**Defect formation energy and maximum shift of a host atom for tantalum interstitials**

Below are 11 tantalum interstitials with their defect formation energy and maximum shift of a host atom. Each value was computed in UPET 0.3.1 at the PET-OMat-S level.

| crystal | crystal structure | defect | defect formation energy (eV) | max. shift of a host atom (Å) |
|---|---|---|---|---|
| Na2TaNbO6 | R3 | Ta interstitial, cell of 41 atoms | 2.51 | 3.240 |
| Hf3Ti4TaSi8 | Pm | Ta interstitial, cell of 33 atoms | 5.04 | 2.748 |
| BaLi2Ta2O7 | I4/mmm | Ta interstitial, cell of 25 atoms | 3.03 | 2.561 |
| TaWMoP3 | P3m1 | Ta interstitial, cell of 25 atoms | 6.43 | 2.450 |
| TaNbC | P3m1 | Ta interstitial, cell of 28 atoms | 7.81 | 2.102 |
| Ta4ZnSiC2 | P-6m2 | Ta interstitial, cell of 33 atoms | 0.62 | 1.851 |
| TaC | P6_3mc | Ta interstitial, cell of 33 atoms | 2.80 | 0.604 |
| LaLuTa2O8 | C2 | Ta interstitial, cell of 25 atoms | 4.74 | 0.337 |
| LuYTa2O8 | C2 | Ta interstitial, cell of 25 atoms | 4.79 | 0.310 |
| Ta2C | CdI2 type | Ta interstitial, cell of 28 atoms | 10.23 | 0.290 |
| TaRuSb | half-Heusler | Ta interstitial, cell of 25 atoms | 1.53 | 0.095 |

No clear trend links the defect formation energy to the maximum shift of a host atom here. Of all entries, the Ta interstitial in Na2TaNbO6 shows the largest maximum shift of a host atom, 3.240 Å. At the other end is the Ta interstitial in TaRuSb, with 0.095 Å.